**Calculated values of formation energy and density of states near the Fermi level for crystals that contain vanadium**

The formation energy and density of states near the Fermi level shown in the table for 15 crystals that contain vanadium are not measured but computed, using PBE as implemented in CP2K. Unlike the other columns, the mean atomic mass is not computed from the calculations. It is fixed by the formula alone.

\begin{tabular}{lrrrr}
\hline
crystal & structure & formation energy (eV/atom) & mean atomic mass (u) & DOS within 0.2 eV of the Fermi level (states/eV per atom) \\
\hline
VSi2 & P6\_422 & -0.48 & 36 & 0.581 \\
VO2 & P4\_2/mnm & -2.35 & 28 & 0.499 \\
HfTaV2Si4 & Pmmm & -0.29 & 72 & 0.608 \\
HfVSiGe & Pmm2 & -0.25 & 83 & 0.635 \\
Ta4VC5 & C2/m & -0.66 & 83 & 0.347 \\
V5W3Ge & Fmm2 & -0.02 & 98 & 1.036 \\
VW3CN3 & Cm & -0.33 & 82 & 0.421 \\
Ba2VAlS6 & P4/mmm & -1.30 & 54 & 0.534 \\
TiVWGe6 & P2 & -0.17 & 80 & 0.467 \\
LaVGe3 & P6\_3/mmc & -0.53 & 82 & 0.454 \\
V3GeS4O & P-6m2 & -0.60 & 41 & 0.592 \\
TiVP2 & Imm2 & -0.92 & 40 & 0.905 \\
VB2 & P6/mmm & -0.75 & 24 & 0.408 \\
Mg2ZrVS6 & R3 & -1.20 & 38 & 0.456 \\
TaVSnC & Pmm2 & 0.81 & 91 & 0.572 \\
\hline
\end{tabular}

TaVSnC stands out with a formation energy of 0.81 eV/atom, the highest in the table, while the formation energy of VO2, at -2.35 eV/atom, is the lowest. If we order the crystals by mean atomic mass, we see that those with a higher mean atomic mass mostly also have a higher formation energy, though not in every case. A counterexample is provided by Ta4VC5, whose mean atomic mass of 83 u is higher than the 72 u of HfTaV2Si4, while its formation energy (-0.66 eV/atom) is nevertheless lower than the -0.29 eV/atom of HfTaV2Si4. Averaged over the 3 crystals that contain tantalum, the formation energy comes to -0.05 eV/atom. The remaining crystals give a mean of -0.74 eV/atom.